### Effective hole mass, band gap and formation energy for a set of crystals that contain indium

The table lists the effective hole mass, band gap and formation energy of 10 crystals that contain indium, calculated with PBEsol in VASP 6.6.1. Calculations of this kind do not establish whether all of these crystals can be synthesized. Some of them exist only as computed structures.

| crystal | structure | hole mass (mₑ) | band gap (eV) | formation energy (eV/atom) |
|---|---|---|---|---|
| GaIn2P3 | Cm | 0.15 | 0.7 | -0.250 |
| ZnIn2Te3Se | Cm | 0.17 | 0.5 | -0.370 |
| Al3GaInAs2P3 | Pm | 0.28 | 0.9 | -0.397 |
| AlInS2 | C2/c | 0.50 | 0.4 | -0.799 |
| Sc9Al2InN12 | C2/m | 0.57 | 0.4 | -1.735 |
| GaInN2 | P-3m1 | 0.61 | 0.4 | -0.056 |
| ScInN2 | Pmma | 0.74 | 1.0 | -0.902 |
| AlInGeSnO6 | R3 | 1.49 | 1.4 | -1.865 |
| CsRbLiInCl6 | R3m | 1.53 | 3.3 | -1.703 |
| YInSi2O7 | C2 | 2.36 | 3.6 | -2.840 |

Among the listed crystals, the effective hole mass is largest for YInSi2O7 (2.36 mₑ) and smallest for GaIn2P3 (0.15 mₑ). A higher formation energy is mostly accompanied by a smaller effective hole mass in this table.

An exception is GaInN2: its formation energy is higher than that of Al3GaInAs2P3 (-0.056 eV/atom against -0.397 eV/atom), yet its effective hole mass is larger (0.61 mₑ against 0.28 mₑ). For Sc9Al2InN12 and CsRbLiInCl6, the formation energy differs only slightly (-1.735 eV/atom against -1.703 eV/atom), whereas the effective hole mass differs considerably (0.57 mₑ against 1.53 mₑ).